Band gaps across a set of crystals of space group P6_3mc

For 12 crystals of space group P6_3mc, the table gives the band gaps obtained from HSE06 calculations in VASP. Structures used here come from an earlier relaxation with PBE. The column of mean atomic mass needs no calculation, since it follows from the formula.

| crystal | mean atomic mass (u) | band gap (eV) |
|---|---|---|
| Hg2SeS | 128.05 | 0.00 |
| HgS | 116.33 | 0.37 |
| VGaC2 | 36.17 | 1.00 |
| NaFeN | 30.95 | 1.06 |
| NaSnP | 57.56 | 1.07 |
| TaGaC2 | 68.67 | 1.18 |
| CdS | 72.23 | 2.13 |
| ScGa2N3 | 37.74 | 3.24 |
| ZnS | 48.72 | 3.28 |
| Mg2SiO4 | 20.10 | 4.41 |
| MgS | 28.18 | 4.45 |
| VAlO4 | 23.65 | 4.82 |

Among these crystals, VAlO4 has the largest band gap, at 4.82 eV, while Hg2SeS has the smallest, at 0.00 eV. Crystals with a larger band gap mostly have a lower mean atomic mass. The tendency does not hold for CdS and VGaC2. Of the two, CdS has the larger band gap (2.13 eV against 1.00 eV), while its mean atomic mass is higher: 72.23 u against 36.17 u. Another exception is ZnS compared with NaFeN. Although the band gap of ZnS is larger (3.28 eV versus 1.06 eV), its mean atomic mass (48.72 u) is higher than that of NaFeN (30.95 u).